# Calculated density and volume per atom of crystals that contain magnesium

The following table presents calculated values of the density and volume per atom for 9 crystals that contain magnesium. The calculations were performed in MACE 0.3.16 with MACE-MPA-0+D3(BJ). The column for the mean atomic mass is derived from the formula of each crystal rather than from the calculations.

```
crystal       structure  mean atomic mass (u)  density (g/cm³)  volume per atom (Å³)
MgTaNbO6         P4_2nm                 43.79             6.25                  11.6
MgIn2Se4          I-42d                 81.40             5.24                  25.8
MgZnCd2Se4         P3m1                 78.80             4.91                  26.6
Mg5Zn3O8            R3m                 27.85             4.83                   9.6
Mg5CdO6            C2/m                 27.49             4.55                  10.0
MgZnO2             Pmma                 30.42             4.47                  11.3
MgCdSe2             R3m                 73.66             4.45                  27.5
Mg2ZnS3           P-3m1                 35.03             3.51                  16.6
MgSe        zinc blende                 51.64             3.29                  26.1
```

The volume per atom ranges from 9.6 Å³ for Mg5Zn3O8 to 27.5 Å³ for MgCdSe2. As a general tendency, rather than a rule, the crystals with a larger volume per atom are also those with a higher mean atomic mass.

Compared with MgIn2Se4, MgCdSe2 has the larger volume per atom (27.5 Å³ against 25.8 Å³) and nevertheless the lower mean atomic mass (73.66 u against 81.40 u), contrary to the tendency. A similar volume per atom, 25.8 Å³ for MgIn2Se4 and 26.1 Å³ for MgSe, does not imply a similar mean atomic mass: the values are 81.40 u and 51.64 u. A mean volume per atom of 26.5 Å³ is found for the 4 crystals that contain selenium, compared with 11.8 Å³ for the rest of the table.